The table lists mean nearest-neighbour distance, density and density of states near the Fermi level for 16 crystals of space group R3m that contain nitrogen, calculated at the PBE level with SIESTA. The mean atomic mass is not a calculated result but follows from the formula.

```json
[
  {"crystal": "B2SbN", "mean nearest-neighbour distance (Å)": 1.800, "density (g/cm³)": 5.3, "mean atomic mass (u)": 39.35, "DOS within 0.2 eV of the Fermi level (states/eV per atom)": 0.2},
  {"crystal": "B4Sb2PN", "mean nearest-neighbour distance (Å)": 1.950, "density (g/cm³)": 4.9, "mean atomic mass (u)": 41.47, "DOS within 0.2 eV of the Fermi level (states/eV per atom)": 0.1},
  {"crystal": "TiTaCN", "mean nearest-neighbour distance (Å)": 2.171, "density (g/cm³)": 10.0, "mean atomic mass (u)": 63.71, "DOS within 0.2 eV of the Fermi level (states/eV per atom)": 0.3},
  {"crystal": "B2AsN", "mean nearest-neighbour distance (Å)": 1.733, "density (g/cm³)": 4.6, "mean atomic mass (u)": 27.64, "DOS within 0.2 eV of the Fermi level (states/eV per atom)": 0.0},
  {"crystal": "Ga4AsN3", "mean nearest-neighbour distance (Å)": 2.038, "density (g/cm³)": 5.6, "mean atomic mass (u)": 49.48, "DOS within 0.2 eV of the Fermi level (states/eV per atom)": 0.1},
  {"crystal": "GaIn4As2N3", "mean nearest-neighbour distance (Å)": 2.273, "density (g/cm³)": 5.9, "mean atomic mass (u)": 72.09, "DOS within 0.2 eV of the Fermi level (states/eV per atom)": 0.2},
  {"crystal": "ZrHfN2", "mean nearest-neighbour distance (Å)": 2.125, "density (g/cm³)": 8.2, "mean atomic mass (u)": 74.43, "DOS within 0.2 eV of the Fermi level (states/eV per atom)": 0.3},
  {"crystal": "Al2Ga2As3N", "mean nearest-neighbour distance (Å)": 2.306, "density (g/cm³)": 4.3, "mean atomic mass (u)": 54.02, "DOS within 0.2 eV of the Fermi level (states/eV per atom)": 0.1},
  {"crystal": "Ga2PN", "mean nearest-neighbour distance (Å)": 2.101, "density (g/cm³)": 4.7, "mean atomic mass (u)": 46.11, "DOS within 0.2 eV of the Fermi level (states/eV per atom)": 0.1},
  {"crystal": "Li2Cd2AsN", "mean nearest-neighbour distance (Å)": 2.377, "density (g/cm³)": 5.3, "mean atomic mass (u)": 54.60, "DOS within 0.2 eV of the Fermi level (states/eV per atom)": 0.1},
  {"crystal": "ZrHfTi2N4", "mean nearest-neighbour distance (Å)": 2.198, "density (g/cm³)": 8.1, "mean atomic mass (u)": 52.68, "DOS within 0.2 eV of the Fermi level (states/eV per atom)": 0.4},
  {"crystal": "Al4Sb2PN", "mean nearest-neighbour distance (Å)": 2.338, "density (g/cm³)": 3.6, "mean atomic mass (u)": 49.55, "DOS within 0.2 eV of the Fermi level (states/eV per atom)": 0.2},
  {"crystal": "In5As4N", "mean nearest-neighbour distance (Å)": 2.541, "density (g/cm³)": 5.4, "mean atomic mass (u)": 88.78, "DOS within 0.2 eV of the Fermi level (states/eV per atom)": 0.1},
  {"crystal": "HfTiN2", "mean nearest-neighbour distance (Å)": 2.035, "density (g/cm³)": 7.8, "mean atomic mass (u)": 63.59, "DOS within 0.2 eV of the Fermi level (states/eV per atom)": 0.4},
  {"crystal": "TaNbCN", "mean nearest-neighbour distance (Å)": 2.196, "density (g/cm³)": 11.1, "mean atomic mass (u)": 74.97, "DOS within 0.2 eV of the Fermi level (states/eV per atom)": 0.3},
  {"crystal": "TaVCN", "mean nearest-neighbour distance (Å)": 2.119, "density (g/cm³)": 10.6, "mean atomic mass (u)": 64.48, "DOS within 0.2 eV of the Fermi level (states/eV per atom)": 0.4}
]
```

The density is highest for TaNbCN, at 11.1 g/cm³, and lowest for Al4Sb2PN, at 3.6 g/cm³. Where the density of states near the Fermi level is higher, the density is usually higher too. Counter to this, the density of Al4Sb2PN (3.6 g/cm³) is lower than that of Ga4AsN3 (5.6 g/cm³), although Al4Sb2PN has the higher density of states near the Fermi level (0.2 states/eV per atom against 0.1 states/eV per atom).